**Table of defect formation energy and maximum shift of a host atom for point defects in crystals that contain niobium**

The table lists the defect formation energy and maximum shift of a host atom of 10 point defects in crystals that contain niobium. I calculated all values with PBEsol in Quantum ESPRESSO.

| crystal | crystal structure | defect | defect formation energy (eV) | max. shift of a host atom (Å) |
|---|---|---|---|---|
| NbN | WC type | B interstitial, cell of 37 atoms | 4.2 | 0.08 |
| TaNbVC3 | P3m1 | C interstitial, cell of 25 atoms | 3.3 | 0.45 |
| BaSrZrNbO6 | F-43m | Sr-on-Ba antisite, cell of 40 atoms | 0.1 | 0.03 |
| Nb2SeCO2 | P2_1 | Nb vacancy (next to 1 C and 3 O), cell of 23 atoms | 4.4 | 0.81 |
| NbMo3CN3 | P3m1 | Nb-on-Mo antisite (site 1 of 3), cell of 32 atoms | −1.6 | 0.06 |
| TaNb3N4 | P-6m2 | Nb vacancy (site 1 of 2), cell of 31 atoms | 4.0 | 0.15 |
| Ti2Nb2CN3 | Cmmm | N vacancy (next to 2 Nb and 4 Ti), cell of 31 atoms | 2.0 | 0.07 |
| TaNb3C4 | Pm-3m | Nb-on-Ta antisite, cell of 32 atoms | 0.1 | 0.01 |
| HfNbCN | R3m | C-on-N antisite, cell of 28 atoms | 1.5 | 0.04 |
| NbC | rock salt | C vacancy, cell of 53 atoms | −1.2 | 0.08 |

In this set, the Nb vacancy in Nb2SeCO2 has the highest defect formation energy and the Nb-on-Mo antisite in NbMo3CN3 the lowest defect formation energy, with values of 4.4 eV and −1.6 eV. Where the defect formation energy is higher, the maximum shift of a host atom is mostly larger too. Against this trend, the C-on-N antisite in HfNbCN has a maximum shift of a host atom of 0.04 Å, which is smaller than the 0.08 Å of the C vacancy in NbC, although its defect formation energy of 1.5 eV is higher than the −1.2 eV of the C vacancy in NbC.